Here you will find 11 crystals that contain germanium with their Debye temperature, Young's modulus and mean nearest-neighbour distance, each value calculated using r2SCAN as implemented in the unnamed plane-wave code.

| crystal | structure | elastic Debye temperature (K) | Young's modulus (GPa) | mean nearest-neighbour distance (Å) |
|---|---|---|---|---|
| GeSnPb2Se4 | P4/mmm | 236.84 | 81 | 3.0133 |
| ZrGeTe | P4/nmm | 261.30 | 83 | 2.8680 |
| Ge11Sn | P3m1 | 343.55 | 116 | 2.4793 |
| Si7Ge4C | Cm | 527.60 | 161 | 2.2350 |
| Ge2SnN4 | P2_1/m | 462.58 | 163 | 1.8619 |
| ZrTiGe | Cmcm | 412.53 | 175 | 2.6747 |
| Ge3N4 | P6_3/m | 589.01 | 230 | 1.8338 |
| FeCoRuGe | P3m1 | 462.32 | 260 | 2.4757 |
| Mo2SiGe3 | Amm2 | 590.97 | 376 | 2.6361 |
| W2SiGe3 | Amm2 | 511.97 | 397 | 2.6425 |
| GeC7 | P-43m | 1441.88 | 744 | 1.6492 |

The Debye temperature mostly follows the Young's modulus. Crystals whose Young's modulus is higher generally show a higher Debye temperature. There are exceptions, FeCoRuGe among them. Its Young's modulus (260 GPa) is higher than that of Si7Ge4C (161 GPa), while its Debye temperature (462.32 K) is lower than that of Si7Ge4C (527.60 K). Likewise, W2SiGe3 has a higher Young's modulus than Ge3N4 (397 GPa and 230 GPa), while its Debye temperature of 511.97 K is lower than the 589.01 K found for Ge3N4. Among these crystals, 3 contain tin. Their mean Young's modulus is 120 GPa, while the rest have a mean Young's modulus of 303 GPa. At 744 GPa, GeC7 tops the table in Young's modulus, while GeSnPb2Se4 sits at the bottom with 81 GPa.